### Table of formation energy, volume per atom and band gap for crystals that contain zinc

For 11 crystals that contain zinc I computed the formation energy, volume per atom and band gap using rev-vdW-DF2 as implemented in CP2K. The values are collected below. Mean atomic masses follow from the formulas and are given here only for comparison.

```
crystal	formation energy (eV/atom)	volume per atom (Å³)	mean atomic mass (u)	band gap (eV)
ZnCdHg2Te4 (Pmm2)	-0.2244	34.67	136.2	0.000
ZnGaInTe4 (I-4)	-0.4538	32.83	108.6	0.878
Zn4SnTe4Se (R3m)	-0.2508	24.92	97.0	0.000
ZnCd3Se3S (R3m)	-0.6499	27.03	83.9	0.561
ZnCdSe2 (R3m)	-0.6081	26.53	83.9	0.468
Zn2Cd2SeS3 (P3m1)	-0.7535	23.83	66.3	0.930
Zn3SnS4 (P4/mmm)	-0.5766	18.83	55.4	0.000
ZnSnN2 (R3m)	0.0862	14.22	53.0	0.000
Sc3Zn (Cu3Au type)	-0.1208	20.78	50.1	0.000
ZnS (wurtzite)	-0.9249	20.06	48.7	1.927
Mg3ZnS4 (R-3m)	-1.3178	17.73	33.3	1.582
```

- In this set the volume per atom is smallest for ZnSnN2 (14.22 Å³) and largest for ZnCdHg2Te4 (34.67 Å³).
- On the whole, the volume per atom is larger where the mean atomic mass is higher.
- An exception I find is Zn3SnS4, whose mean atomic mass (55.4 u) is higher than that of Sc3Zn (50.1 u) while its volume per atom (18.83 Å³) is smaller than that of Sc3Zn (20.78 Å³).